A table of lattice parameter a, maximum atomic spin moment and formation energy for crystals of space group P4_2/mbc

We used VASP with PBE+U to calculate the lattice parameter a, maximum atomic spin moment and formation energy of 7 crystals of space group P4_2/mbc. The table shows what came out.

```
crystal  a (Å)  max. spin moment of an atom (μB)  formation energy (eV/atom)
MnAs2O4   8.76                              4.60                      -1.763
FeSb2O4   8.79                              3.74                      -1.712
CoAs2O4   8.46                              2.73                      -1.551
CoP2O4    8.34                              2.73                      -1.760
CoSb2O4   8.57                              2.72                      -1.636
VPd2O4    7.51                              1.55                      -1.189
VGe2O4    8.17                              1.08                      -1.962
```

When we compare the lattice parameter a with the maximum atomic spin moment, we see that a larger lattice parameter a usually comes with a larger maximum atomic spin moment. CoSb2O4 and CoP2O4 depart from this pattern. The lattice parameter a is larger for CoSb2O4 (8.57 Å) than for CoP2O4 (8.34 Å), yet the maximum atomic spin moment of CoSb2O4, at 2.72 μB, is smaller than the 2.73 μB found for CoP2O4.